## Calculation results for crystals of space group C2/m that contain oxygen, effective electron mass, density, volume per atom and minimum direct gap

Below are 15 crystals of space group C2/m that contain oxygen. For each, the effective electron mass, density, volume per atom and minimum direct gap were calculated. The calculations used r2SCAN in VASP.

```
crystal    electron mass (mₑ)  density (g/cm³)  volume per atom (Å³)  minimum direct gap (eV)
Sr2HfSnO6                 0.4              7.0                  13.5                    4.987
Mg4ZnO5                   0.4              4.3                   9.3                    4.780
Hf2Al2O7                  0.6              6.5                  12.2                    4.231
YGaO3                     0.4              5.5                  12.5                    4.099
Ca3V2O8                   2.1              3.4                  13.0                    3.991
HfCdO3                    0.4              8.3                  13.6                    3.448
NaTi2BiO6                 1.6              4.6                  15.3                    3.230
Zn2As2O7                  0.3              5.0                  11.9                    3.122
ZrHf2GeO8                 0.7              7.7                  11.7                    2.954
TaNO                      1.2              8.6                  13.5                    2.853
KTlO                      0.4              6.1                  23.5                    2.073
YCu3Bi2O6                 1.5              6.6                  16.5                    1.906
MgZn2SnO4                 0.7              6.0                  11.8                    1.607
LaGaAu2O4                 0.3              8.9                  15.6                    1.490
HfMoN2O2                  0.8              6.7                  13.8                    1.260
```

Hf2Al2O7 and YCu3Bi2O6 have nearly the same density, 6.5 g/cm³ and 6.6 g/cm³. Their effective electron mass differs clearly, 0.6 mₑ against 1.5 mₑ. Knowing the density of a crystal in this table says little about its effective electron mass.